## Crystals that contain oxygen: formation energy and effective electron mass

This table summarises the formation energy and effective electron mass of 18 crystals that contain oxygen. The values are not measured but were calculated with r2SCAN in GPAW 26.7.0. Of the quantities listed, only the mean atomic mass is independent of the calculations, since it is fixed by the formula.

```
crystal                 formation energy (eV/atom)  mean atomic mass (u)  electron mass (mₑ)
ZrHfTiGeO8 (Pm)                             -2.986                    43               1.692
SrTiAl2O6 (I-42m)                           -3.044                    29               1.428
V2MoO8 (Cmm2)                               -2.268                    30               1.017
Ba4ZrHf2TiO12 (P4/mmm)                      -3.553                    62               0.732
ZrSi2GeO8 (P3m1)                            -2.635                    29               0.653
Si3GeO8 (P3)                                -2.598                    24               0.608
La2LuTaO7 (Cmmm)                            -3.525                    68               0.589
SiO2 (C2/c)                                 -2.932                    20               0.528
SiGeSnO6 (P2)                               -1.983                    35               0.502
TaTl3O4 (I-43m)                             -1.648                   107               0.443
Sc2Al3InCd3O12 (Cm)                         -2.574                    39               0.420
MgZnSiO4 (Imma)                             -2.561                    26               0.359
MgGe2O5 (P-1)                               -2.110                    31               0.336
HfSi2PbO8 (Imm2)                            -2.397                    47               0.314
MgSb2O6 (Cmmm)                              -1.914                    40               0.289
CaZn3O4 (Pmm2)                              -1.932                    38               0.272
MgZn3O4 (Amm2)                              -1.909                    36               0.261
MgZn3O4 (I-42m)                             -1.929                    36               0.252
```

In general, the formation energy decreases as the effective electron mass increases, although the correspondence is not strict. V2MoO8 departs from this tendency. Its effective electron mass is larger than that of SiO2 (1.017 mₑ against 0.528 mₑ), yet its formation energy is higher (-2.268 eV/atom against -2.932 eV/atom).